**Calculated net spin moment per atom, mean nearest-neighbour distance and formation energy of crystals of space group P6_3/mmc**

The table below lists the net spin moment per atom, mean nearest-neighbour distance and formation energy of 6 crystals of space group P6_3/mmc, all calculated with PBE+D3(BJ) in GPAW.

```
crystal,net moment per atom (μB),mean nearest-neighbour distance (Å),formation energy (eV/atom)
VSbTe4,0.2,2.8614,-0.0787
VSbSe4,0.2,2.6537,-0.2773
VSbS4,0.2,2.5090,-0.4327
VSe2,0.3,2.4809,-0.6924
FeSe2,0.6,2.4149,-0.2377
VS2,0.3,2.3453,-0.9934
```

As a general trend, a crystal with a larger mean nearest-neighbour distance tends to have a higher formation energy too. Compare VSbS4 with FeSe2. The mean nearest-neighbour distance is 2.5090 Å for VSbS4 and 2.4149 Å for FeSe2, so VSbS4 has the larger mean nearest-neighbour distance, but its formation energy is lower: -0.4327 eV/atom against -0.2377 eV/atom. For the formation energy, the extremes are VSbTe4 (-0.0787 eV/atom) and VS2 (-0.9934 eV/atom), the former being the highest and the latter the lowest. Down the group, the formation energy climbs steadily: VSbS4 -0.4327 eV/atom, VSbSe4 -0.2773 eV/atom, VSbTe4 -0.0787 eV/atom.